**Distance to the site's neighbours and density of states near the Fermi level of point defects in crystals that contain mercury**

The table lists distance to the site's neighbours and density of states near the Fermi level for 10 point defects in crystals that contain mercury. All values were calculated with PBEsol in the unnamed plane-wave code.

| crystal | crystal structure | defect | mean distance to neighbours (Å) | DOS within 0.4 eV of the Fermi level (states/eV per atom) |
|---|---|---|---|---|
| Cd5HgO6 | C2/m | Ga-doped, cell of 36 atoms | 2.07 | 0.039 |
| Ag2HgSnTe2Se2 | Fmm2 | Ga-doped, cell of 32 atoms | 2.54 | 0.241 |
| Li4MgHg2Ge | R3m | Al-doped, cell of 32 atoms | 2.80 | 0.239 |
| HgPt5P | P4/mmm | Ir-doped, cell of 28 atoms | 2.85 | 0.553 |
| AgAuHg2 | Pmm2 | 25% Pd, −1.5% biaxial strain in the (001) plane | 2.94 | 0.317 |
| LiHg3 | P6_3/mmc | Ag-doped, +1.2% biaxial strain in the (0001) plane, cell of 24 atoms | 3.07 | 0.276 |
| Ag5HgSn2 | Pm | 10% Pb | 3.17 | 0.335 |
| Ac4LiHgGe2 | R-3m | Mg-doped, cell of 32 atoms | 3.39 | 0.835 |
| LaHg | P4/mmm | 25% Cd, +3% biaxial strain in the (001) plane | 3.57 | 1.119 |
| KHg2 | Imma | Na-doped, cell of 24 atoms | 3.70 | 0.454 |

Sorting by density of states near the Fermi level roughly sorts by distance to the site's neighbours too. The crystals with a higher density of states near the Fermi level mostly show a larger distance to the site's neighbours. Compare Ir-doped HgPt5P with Ag-doped LiHg3. The density of states near the Fermi level of Ir-doped HgPt5P is higher, at 0.553 states/eV per atom against 0.276 states/eV per atom. The distance to the site's neighbours of Ir-doped HgPt5P is smaller, at 2.85 Å against 3.07 Å. This breaks the trend. One more case is Mg-doped Ac4LiHgGe2 against Na-doped KHg2. For density of states near the Fermi level, Mg-doped Ac4LiHgGe2 has 0.835 states/eV per atom and Na-doped KHg2 has 0.454 states/eV per atom. For distance to the site's neighbours, Mg-doped Ac4LiHgGe2 has 3.39 Å and Na-doped KHg2 has 3.70 Å. Mg-doped Ac4LiHgGe2 thus combines the higher density of states near the Fermi level with the smaller distance to the site's neighbours. The distance to the site's neighbours spans from 2.07 Å for Ga-doped Cd5HgO6 to 3.70 Å for Na-doped KHg2.